Mean nearest-neighbour distance, maximum zone-centre phonon frequency without LO shift and minimum optical phonon frequency for a set of crystals of space group Pmmm

For 16 crystals of space group Pmmm, mean nearest-neighbour distance, maximum zone-centre phonon frequency without LO shift and minimum optical phonon frequency were computed with UPET at the PET-OMat-S level and are collected below. Unlike the other columns, the mean atomic mass comes from the formula alone.

| crystal | mean nearest-neighbour distance (Å) | max. phonon at Γ, no LO shift (cm⁻¹) | mean atomic mass (u) | min. optical phonon at Γ (cm⁻¹) |
|---|---|---|---|---|
| Ti2TaRuO8 | 1.981 | 739 | 42 | −179.1 |
| YSc2InN4 | 2.316 | 589 | 44 | 111.9 |
| TaCuBr2F | 2.492 | 480 | 85 | −33.5 |
| NbV3Si4 | 2.527 | 442 | 45 | −128.1 |
| TiAlCoW | 2.614 | 388 | 79 | 91.3 |
| Ni3Pt3Si2 | 2.588 | 325 | 102 | 35.8 |
| Mn2AlGa | 2.626 | 319 | 52 | 158.5 |
| TiCoRuMo | 2.643 | 286 | 76 | 81.7 |
| MnFeCoNi | 2.476 | 286 | 57 | 194.1 |
| Hf2SiGeTe8 | 2.814 | 256 | 123 | −97.8 |
| NbCoRuMo | 2.699 | 256 | 87 | 72.2 |
| FeNi2Pt3 | 2.647 | 233 | 126 | 38.1 |
| TaCoRhIr | 2.701 | 217 | 134 | 119.8 |
| Co2PdPt | 2.644 | 213 | 105 | 91.2 |
| InCuAgPt | 2.807 | 177 | 120 | 69.3 |
| CsPbI2Cl | 3.287 | 89 | 126 | −32.5 |

The largest mean nearest-neighbour distance in the table belongs to CsPbI2Cl (3.287 Å), the smallest to Ti2TaRuO8 (1.981 Å). A higher maximum zone-centre phonon frequency without LO shift mostly goes with a smaller mean nearest-neighbour distance, though not in every case. Compared with MnFeCoNi, TiAlCoW has a higher maximum zone-centre phonon frequency without LO shift (388 cm⁻¹ versus 286 cm⁻¹) and yet a larger mean nearest-neighbour distance (2.614 Å versus 2.476 Å). Negative entries in the phonon frequency table denote imaginary frequencies, indicating that the structure is not stable in this form.